The following table reports calculated lattice parameter b and lattice parameter c for 6 crystals of space group C222 that contain phosphorus, obtained with r2SCAN in GPAW 26.7.0.

| crystal | b (Å) | c (Å) |
|---|---|---|
| In3As2P | 18.0821 | 6.033 |
| In6AsP5 | 17.7924 | 5.932 |
| In4Cu2AsPSe4 | 17.4817 | 5.908 |
| Al6SbAs4P | 17.1586 | 5.732 |
| Al4Cu2AsPSe4 | 16.8737 | 5.557 |
| Al6AsP5 | 16.5417 | 5.515 |

The lattice parameter c ranges from 5.515 Å for Al6AsP5 to 6.033 Å for In3As2P. The ranking by lattice parameter b coincides entry for entry with the ranking by lattice parameter c. Averaged over the 3 crystals that contain indium, the lattice parameter c is 5.958 Å, against 5.601 Å for the others.